## Density of states near the Fermi level, mean nearest-neighbour distance, density and formation energy for crystals that contain titanium

This page collects calculated density of states near the Fermi level, mean nearest-neighbour distance, density and formation energy for 10 crystals that contain titanium. The calculations used PBE as implemented in GPAW. With PBE, calculated volumes usually come out slightly large. The densities are correspondingly slightly low.

\begin{tabular}{lrrrrr}
\hline
crystal & structure & DOS within 0.2 eV of the Fermi level (states/eV per atom) & mean nearest-neighbour distance (Å) & density (g/cm³) & formation energy (eV/atom) \\
\hline
Ti2P4Se & P-6m2 & 0.593 & 2.377 & 3.1 & -0.110 \\
Ca2TiMoO6 & Fm-3m & 0.335 & 2.122 & 4.4 & -2.677 \\
TiCrC & P3m1 & 0.841 & 2.024 & 5.5 & -0.385 \\
TiVSi2Ge2 & F222 & 0.366 & 2.559 & 5.7 & -0.367 \\
HfTiSi2 & Pmn2\_1 & 0.278 & 2.538 & 7.3 & -0.783 \\
TiCu2Mo & P-6m2 & 0.972 & 2.683 & 7.8 & 0.222 \\
Ti2Co3Mo3 & Amm2 & 1.374 & 2.543 & 8.3 & 0.097 \\
TiCo6W & P-6m2 & 0.973 & 2.476 & 10.5 & -0.179 \\
TiCu2Ir & F-43m & 0.667 & 2.617 & 11.0 & -0.255 \\
TiTa3Ru4 & Cmmm & 0.946 & 2.691 & 13.2 & -0.414 \\
\hline
\end{tabular}

- There is a general tendency for the mean nearest-neighbour distance to be larger in crystals where the density is higher.
- The tendency does not hold for TiCo6W and TiVSi2Ge2. With a density of 10.5 g/cm³ against 5.7 g/cm³, TiCo6W still has a mean nearest-neighbour distance of 2.476 Å, which is smaller than the 2.559 Å of TiVSi2Ge2.
- The same happens for TiCrC compared with Ti2P4Se. With 5.5 g/cm³ against 3.1 g/cm³, TiCrC has the higher density of the two, while its mean nearest-neighbour distance (2.024 Å) is smaller than that of Ti2P4Se (2.377 Å).
- At the two ends of the mean nearest-neighbour distance range are TiTa3Ru4, with 2.691 Å, and TiCrC, with 2.024 Å.